Given below are Poisson's ratio, elastic constant C13, elastic constant C12 and volume per atom of 13 crystals that contain magnesium, as calculated with SevenNet-0 using SevenNet 0.13.0.

```
crystal              Poisson's ratio  C13 (GPa)  C12 (GPa)  volume per atom (Å³)
MgCdPt4 (P-6)                  0.410     138.03     127.44                16.471
Mg6Cd2CN (P4/mmm)              0.326      49.46      49.11                17.513
LiMg2Cd3O8 (R3m)               0.363      59.86      68.84                13.157
Ba3Mg2CdB3O9F3 (R3)            0.350      49.92      66.94                14.519
Mg6CdO7 (I4/mmm)               0.282     100.10      87.11                10.420
MgScGaO4 (R3m)                 0.321     105.80     118.48                11.592
MgZnCd2O4 (P3m1)               0.387      81.67      81.44                14.595
Mg3TeS2 (P3m1)                 0.328      26.48      33.11                26.513
Mg2ZrTiO6 (R3)                 0.308      92.66     119.31                11.199
Mg2GaIn3O8 (R-3m)              0.326      90.12     102.27                12.709
MgCd2CoO4 (P3m1)               0.393      80.12      77.96                14.550
NaMgPt4 (P-6)                  0.396     100.92     122.68                16.108
MgO (wurtzite)                 0.324      81.96      90.52                12.243
```

The Poisson's ratio ranges from 0.282 for Mg6CdO7 to 0.410 for MgCdPt4. Where the Poisson's ratio is higher, the volume per atom is usually larger as well. Against this trend, the volume per atom of MgCd2CoO4 (14.550 Å³) is smaller than that of Mg6Cd2CN (17.513 Å³), even though the Poisson's ratio of MgCd2CoO4 (0.393) is higher than that of Mg6Cd2CN (0.326). For Mg3TeS2 and Mg2GaIn3O8, the Poisson's ratio is nearly identical (0.328, 0.326), while the volume per atom is clearly different (26.513 Å³, 12.709 Å³).